Computed electron affinity, ionisation energy and minimum direct gap of films that contain tellurium

We run HSE06@PBE calculations in GPAW on 17 films that contain tellurium and collect their electron affinity, ionisation energy and minimum direct gap in the table below. The geometry comes from another method: we relax each crystal structure with PBEsol before computing anything else.

\begin{tabular}{lrrrrr}
\hline
crystal & crystal structure & film & electron affinity (eV) & ionisation energy (eV) & minimum direct gap (eV) \\
\hline
Mg3Te2S(11-20) & P3m1 & 10.9 Å & 3.070 & 6.15 & 3.1 \\
Zn5Te4Se(100) & I-4 & 4.7 Å & 3.316 & 6.10 & 2.8 \\
Mg2HgTe2Se(100) & Imm2 & 6.7 Å & 3.520 & 5.84 & 2.3 \\
BeTe(110) & zinc blende & 5.9 Å & 3.976 & 5.79 & 2.6 \\
GaInTe5(100) & I-4 & 7.9 Å & 3.831 & 5.71 & 1.9 \\
Zn2HgTe2Se(100) & Imm2 & 8.6 Å & 3.746 & 5.69 & 1.9 \\
CdTe(110) & zinc blende & 11.5 Å & 3.583 & 5.63 & 2.0 \\
ZnCd3HgTe5(010) & Cm & 6.8 Å & 3.486 & 5.57 & 2.1 \\
ZnCdHgTe3(100) & Imm2 & 9.0 Å & 3.643 & 5.47 & 1.8 \\
TeSe(100) & C2 & 22.3 Å & 4.653 & 5.30 & 0.9 \\
ZnTe(10-10) & P6\_422 & 13.5 Å & 3.826 & 5.26 & 1.5 \\
Li2Te(111) & antifluorite & 3.7 Å & 1.433 & 5.18 & 3.8 \\
Pb2Bi2Te5(010) & Cm & 12.7 Å & 3.754 & 5.12 & 1.4 \\
HfGeTe4(110) & Cmc2\_1 & 11.5 Å & 3.896 & 5.03 & 1.1 \\
Ge2TeS(010) & Cm & 8.0 Å & 3.797 & 4.99 & 1.3 \\
RbTlTe(010) & Pnma & 5.1 Å & 1.221 & 3.17 & 1.9 \\
Sr2Li2TeC(100) & Pmn2\_1 & 8.2 Å & 2.127 & 2.78 & 0.6 \\
\hline
\end{tabular}

Minimum direct gap and ionisation energy tend to move together here: a larger minimum direct gap usually comes with a higher ionisation energy. Not every pair follows it. Li2Te(111) has a minimum direct gap of 3.8 eV and GaInTe5(100) one of 1.9 eV, but the ionisation energy of Li2Te(111) is 5.18 eV, which is lower than the 5.71 eV of GaInTe5(100). Of all these crystals, Sr2Li2TeC(100) shows the lowest ionisation energy at 2.78 eV, while Mg3Te2S(11-20) reaches 6.15 eV, the highest ionisation energy here.